Density of states near the Fermi level, surface energy and work function, computed for films with (100) faces that contain germanium

Values of density of states near the Fermi level, surface energy and work function for 12 films with (100) faces that contain germanium are given below. They were computed with the unnamed code using r2SCAN.

```
crystal         crystal structure    film  DOS within 0.2 eV of the Fermi level (states/eV per atom)  surface energy (J/m²)  work function (eV)
LaGeSn(100)                 I-4m2   8.7 Å                                                        0.3                  0.710                 3.1
YNi2Ge2(100)               I4/mmm   8.1 Å                                                        0.6                  1.634                 4.3
BaMg2Ge2(100)              I4/mmm   4.6 Å                                                        0.3                  0.815                 2.6
WSiGe(100)                   I4mm   8.1 Å                                                        0.5                  2.431                 5.0
HfTiSi3Ge(100)                 C2   8.6 Å                                                        0.4                  1.641                 4.1
YRh2Ge2(100)               I4/mmm   6.1 Å                                                        0.5                  1.775                 4.2
LaIrGe3(100)                 I4mm   4.5 Å                                                        0.6                  1.106                 4.3
GeSn2C(100)                Pmn2_1   5.8 Å                                                        0.6                  0.995                 4.5
NiPtSiGe(100)                P2_1  10.8 Å                                                        0.4                  1.736                 4.9
LaCuAuGe2(100)              I-4m2   4.3 Å                                                        0.3                  1.166                 4.1
PdPtGe2(100)               Pmn2_1   5.5 Å                                                        0.5                  1.253                 4.6
CaNiGe(100)                P4/nmm   6.2 Å                                                        0.6                  0.947                 3.1
```

- In most cases, the larger the work function, the higher the surface energy.
- The tendency does not hold for GeSn2C(100) compared with HfTiSi3Ge(100). Although GeSn2C(100) has the larger work function (4.5 eV, against 4.1 eV for HfTiSi3Ge(100)), its surface energy of 0.995 J/m² is lower than the 1.641 J/m² of HfTiSi3Ge(100).
- A further exception is PdPtGe2(100), which has the larger work function (4.6 eV against 4.2 eV for YRh2Ge2(100)), yet its surface energy is lower than that of YRh2Ge2(100) (1.253 J/m² against 1.775 J/m²).
- For the 3 entries that contain silicon, the mean work function is 4.7 eV. It is 3.9 eV for all other entries.
- Work function ranges from 2.6 eV for BaMg2Ge2(100) to 5.0 eV for WSiGe(100).